We calculated the change in volume per atom and maximum atomic spin moment of 13 point defects in crystals that contain iron. The method was PBE. The calculations ran in VASP 6.6.1.

```
crystal     crystal structure                      defect  change in volume (%)  max. spin moment of an atom (μB)
YFe3B4O12                 R32                     4.17% N                 -0.40                               4.1
Ba2FeMoO6               Fm-3m   W-doped, cell of 40 atoms                  0.29                               3.7
BaTiFe2O6                  R3  Nb-doped, cell of 40 atoms                  1.65                               3.7
Fe3Pt              Cu3Au type                    16.7% Co                 -0.99                               2.7
Fe3Co5                   Pmm2                    8.33% Ru                  0.93                               2.7
Fe2As                  P4/nmm                    12.5% Ge                  0.25                               2.6
Fe2TeSe                 P-6m2  As-doped, cell of 32 atoms                 -0.41                               2.4
SrFeCO2                P4/mmm  Ni-doped, cell of 30 atoms                  0.29                               2.0
FeCoB                    Fmmm                     12.5% C                 -0.08                               2.0
YFe2              cubic Laves  Zr-doped, cell of 24 atoms                 -1.19                               1.9
LuFe2             cubic Laves                    12.5% Sc                 -0.93                               1.8
AlFe2B2                  Cmmm                       10% C                 -0.36                               1.4
Ti2InFe4As               R-3m  Pb-doped, cell of 32 atoms                  0.73                               0.2
```

There is no clear link between the maximum atomic spin moment and the change in volume per atom in this set. No crystal in the table has a change in volume per atom above that of Nb-doped BaTiFe2O6, which is 1.65 %. No crystal has one below that of Zr-doped YFe2, which is -1.19 %.